**Calculated formation energy and net spin moment per atom for crystals that contain copper**

This table holds formation energy and net spin moment per atom for 16 crystals that contain copper, each obtained from PBE calculations run in VASP.

| crystal | structure | formation energy (eV/atom) | net moment per atom (μB) |
|---|---|---|---|
| V2Cu3Sb4 | P6_3/mmc | -0.07 | 0.00 |
| ZnCu2SiO4 | P-3m1 | -0.99 | 0.04 |
| Zn4CuO5 | R3m | -1.21 | 0.05 |
| Zn6CuO7 | Imm2 | -1.26 | 0.07 |
| NiCu2Pt | Cmmm | -0.03 | 0.07 |
| Cu3RhN | Pm-3m | 0.34 | 0.08 |
| GaInCuO4 | Imma | -1.26 | 0.14 |
| CuSO4 | F-43m | -0.94 | 0.17 |
| AlCo2Cu2 | I4/mmm | -0.07 | 0.27 |
| CoNi2Cu3 | Pmmm | 0.03 | 0.45 |
| MnCuGe2O6 | R3 | -1.35 | 0.47 |
| Li2Mn3CuO8 | R-3m | -1.69 | 0.56 |
| FeCu2Sn | Amm2 | 0.10 | 0.58 |
| Cr5Cu4Ge4 | I4/m | 0.08 | 0.58 |
| Co3Cu2Pd | P3m1 | 0.10 | 0.89 |
| Mn2CuO3 | I4/mmm | -1.08 | 1.50 |

Cu3RhN has the highest formation energy in the table, 0.34 eV/atom, and Li2Mn3CuO8 the lowest, -1.69 eV/atom. Sorting by formation energy gives no recognizable pattern in net spin moment per atom. Mean formation energy: -1.22 eV/atom for the 8 entries that contain oxygen, 0.06 eV/atom for the rest.